For 10 crystals that contain oxygen we compute the mean nearest-neighbour distance and density with r2SCAN+D4 in VASP 6.6.1. The table gives the values. The mean atomic mass does not come from the calculations. It follows from the formula.

```
crystal,structure,mean nearest-neighbour distance (Å),mean atomic mass (u),density (g/cm³)
SiO2,P6_222,1.61,20,2.439
SiO2,P3_121,1.61,20,2.678
AlAsO4,I-4,1.69,28,2.911
CsAl2AgO4,P-6m2,2.07,45,5.730
GaInCu2O4,P2/m,1.90,47,6.382
Cu2O,antifluorite,2.20,48,7.249
BaO2,I4/mmm,1.88,56,5.701
La2O3,P-3m1,2.43,65,6.662
La2SO2,P-3m1,2.54,68,5.780
BaBiO3,C2/m,2.26,79,7.923
```

Crystals with a larger mean nearest-neighbour distance mostly have a higher mean atomic mass as well. A case that does not fit is the comparison of CsAl2AgO4 (mean nearest-neighbour distance 2.07 Å, mean atomic mass 45 u) with BaO2 (mean nearest-neighbour distance 1.88 Å, mean atomic mass 56 u), where the larger mean nearest-neighbour distance is accompanied by a lower mean atomic mass.